**Table of maximum zone-centre phonon frequency without LO shift and shear modulus for crystals of space group Cm that contain oxygen**

We calculated the maximum zone-centre phonon frequency without LO shift and shear modulus of 6 crystals of space group Cm that contain oxygen. The method was CHGNet 0.3.0, and the program was the chgnet package. The results are in the table.

| crystal | max. phonon at Γ, no LO shift (cm⁻¹) | shear modulus (GPa) |
|---|---|---|
| Ta3SbN4O4 | 866.44 | 46 |
| W3MoO12 | 978.91 | 45 |
| Hf2TiNbO8 | 728.92 | 27 |
| MgCdCo4O6 | 413.05 | 21 |
| CdCo2O3 | 415.34 | 18 |
| MgCdCu4O6 | 436.93 | 8 |

The shear modulus was highest for Ta3SbN4O4 (46 GPa) and lowest for MgCdCu4O6 (8 GPa). Shear modulus and maximum zone-centre phonon frequency without LO shift tended to rise together. A higher shear modulus usually came with a higher maximum zone-centre phonon frequency without LO shift.

Compare MgCdCo4O6 with MgCdCu4O6. The shear modulus of MgCdCo4O6 was 21 GPa, that of MgCdCu4O6 was 8 GPa. The maximum zone-centre phonon frequency without LO shift came to 413.05 cm⁻¹ and 436.93 cm⁻¹. So the maximum zone-centre phonon frequency without LO shift of MgCdCo4O6 was lower, against the tendency. The 3 crystals that contain cadmium had a mean shear modulus of 16 GPa. The others averaged 39 GPa.